### Calculated maximum shift of a host atom, defect formation energy and outward shift of the neighbours: point defects in crystals that contain sodium

The table lists maximum shift of a host atom, defect formation energy and outward shift of the neighbours for 13 point defects in crystals that contain sodium. All values were calculated with MACE-MPA-0 in MACE 0.3.16.

| crystal | crystal structure | defect | max. shift of a host atom (Å) | defect formation energy (eV) | mean outward shift of neighbours (Å) |
|---|---|---|---|---|---|
| NaH | rock salt | Na vacancy, cell of 53 atoms | 0.171 | 0.64 | 0.171 |
| NaMnAs | P4/nmm | Na vacancy, cell of 23 atoms | 0.117 | 0.79 | -0.043 |
| Na3InO2 | Pmmm | Na vacancy (12-fold site), cell of 23 atoms | 0.214 | 1.59 | 0.102 |
| NaMgAs | P4/nmm | Mg vacancy, cell of 47 atoms | 0.233 | 1.76 | 0.136 |
| NaLiS2 | P3m1 | Li vacancy (site 2 of 4), cell of 47 atoms | 0.263 | 1.88 | 0.168 |
| Na3Bi | Fm-3m | Bi vacancy, cell of 31 atoms | 0.243 | 1.94 | 0.023 |
| Na2MgSiO4 | Pc | Na vacancy (site 2 of 2), cell of 31 atoms | 0.289 | 3.30 | 0.114 |
| KNaTe | Pnma | Te vacancy, cell of 23 atoms | 0.171 | 3.51 | 0.093 |
| Na2IrO3 | C2/m | O vacancy (site 2 of 2), cell of 35 atoms | 0.205 | 3.76 | 0.025 |
| Na2Zn2O3 | P2_1/c | O vacancy (6-fold site), cell of 27 atoms | 0.578 | 4.29 | -0.573 |
| NaTi2BiO6 | R3 | Na-on-Ti antisite (6-fold site), cell of 30 atoms | 0.552 | 8.07 | 0.267 |
| Na4SnO4 | P-1 | Sn vacancy, cell of 35 atoms | 0.832 | 9.90 | 0.362 |
| NaLiNb2O6 | R3 | Li-on-Nb antisite (site 1 of 2), cell of 40 atoms | 0.554 | 11.11 | 0.184 |

The table shows a tendency. As the maximum shift of a host atom grows, the defect formation energy mostly grows as well. Compare the Li vacancy in NaLiS2 with the O vacancy in Na2IrO3. The maximum shift of a host atom of the Li vacancy in NaLiS2 is larger: 0.263 Å against 0.205 Å. The defect formation energy of the Li vacancy in NaLiS2 is lower: 1.88 eV against 3.76 eV. At 0.832 Å, the Sn vacancy in Na4SnO4 has the largest maximum shift of a host atom in the table. At the other end stands the Na vacancy in NaMnAs, with 0.117 Å. The defects are neutral. Their energies refer to atoms exchanged with the pure elements.